**Calculated effective hole mass, volume per atom and density for a set of crystals that contain germanium**

For 9 crystals that contain germanium, the effective hole mass, volume per atom and density listed in the table are results of calculations carried out with VASP at the PBEsol level. Some of the crystals considered here exist only on paper, and calculations of this kind do not reveal whether all of them can be made.

```
crystal       structure  hole mass (mₑ)  volume per atom (Å³)  density (g/cm³)
SiGeO4           P222_1            5.30                15.486             2.94
Mg2SiGeN4          P2_1            1.59                11.194             3.81
SiGe2              P3m1            0.08                21.727             4.42
Mg2CdGe3O6           Cm            1.57                13.999             4.69
MgZnGe2O4            Cm            0.79                12.837             4.83
SrGe6N8            Imm2            1.31                13.569             5.18
MgCdGe2O6            R3            2.12                10.558             5.94
Zr2HfSi2GeN8         Cm            0.97                11.724             6.09
Zn3Si2GeN6         C2/m            0.73                 8.881             6.37
```

The data suggest that the density is generally lower in crystals whose volume per atom is larger. A counterexample is provided by SrGe6N8, whose volume per atom is larger than that of Mg2SiGeN4 (13.569 Å³ against 11.194 Å³) while its density is higher (5.18 g/cm³ against 3.81 g/cm³). Although SrGe6N8 has the larger volume per atom, it is the denser of the two, because its atoms are heavier on average, at 42.4 u against 25.7 u for Mg2SiGeN4. Of the crystals in the table, Zn3Si2GeN6 has the highest density, at 6.37 g/cm³, while SiGeO4 has the lowest, at 2.94 g/cm³.